## Survey of crystals of space group C222: lattice parameter c, density and maximum zone-centre phonon frequency without LO shift

This table gives calculated lattice parameter c, density and maximum zone-centre phonon frequency without LO shift for 13 crystals of space group C222. The method is MACE-MPA-0+D3(BJ), and the program is MACE. No calculation enters the mean atomic mass, which is fixed by the formula of each crystal.

| crystal | mean atomic mass (u) | c (Å) | density (g/cm³) | max. phonon at Γ, no LO shift (cm⁻¹) |
|---|---|---|---|---|
| Ge2SnO6 | 40.00 | 6.189 | 3.600 | 925.3 |
| Ti2SnO6 | 34.49 | 6.441 | 2.715 | 880.7 |
| Hf2GeO6 | 58.40 | 6.476 | 4.423 | 904.2 |
| Zr3GeO8 | 39.52 | 5.622 | 4.790 | 772.4 |
| Zr2HfSiO8 | 43.08 | 5.531 | 5.549 | 813.3 |
| Al2InAs3 | 65.59 | 5.815 | 4.447 | 350.4 |
| Ge2CO6 | 28.14 | 5.419 | 3.535 | 1081.0 |
| Zr2GeO6 | 39.01 | 6.638 | 2.841 | 874.3 |
| Si2CO6 | 18.24 | 5.257 | 2.590 | 1221.4 |
| Zr3TiO8 | 37.46 | 5.653 | 4.453 | 755.2 |
| W2MoSi6 | 70.24 | 6.492 | 8.900 | 453.4 |
| Zr2HfSnO8 | 50.64 | 5.695 | 5.835 | 721.4 |
| Zr3HfO8 | 48.35 | 5.727 | 5.499 | 704.6 |

In general, the maximum zone-centre phonon frequency without LO shift is lower where the density is higher, though not in every case. Compare Zr2HfSiO8 with Al2InAs3: a higher density for Zr2HfSiO8 (5.549 g/cm³ against 4.447 g/cm³) comes with a higher maximum zone-centre phonon frequency without LO shift (813.3 cm⁻¹ against 350.4 cm⁻¹). With almost equal densities (4.423 g/cm³ and 4.447 g/cm³), Hf2GeO6 and Al2InAs3 still differ clearly in maximum zone-centre phonon frequency without LO shift, at 904.2 cm⁻¹ and 350.4 cm⁻¹. The highest maximum zone-centre phonon frequency without LO shift belongs to Si2CO6 (1221.4 cm⁻¹), the lowest maximum zone-centre phonon frequency without LO shift to Al2InAs3 (350.4 cm⁻¹).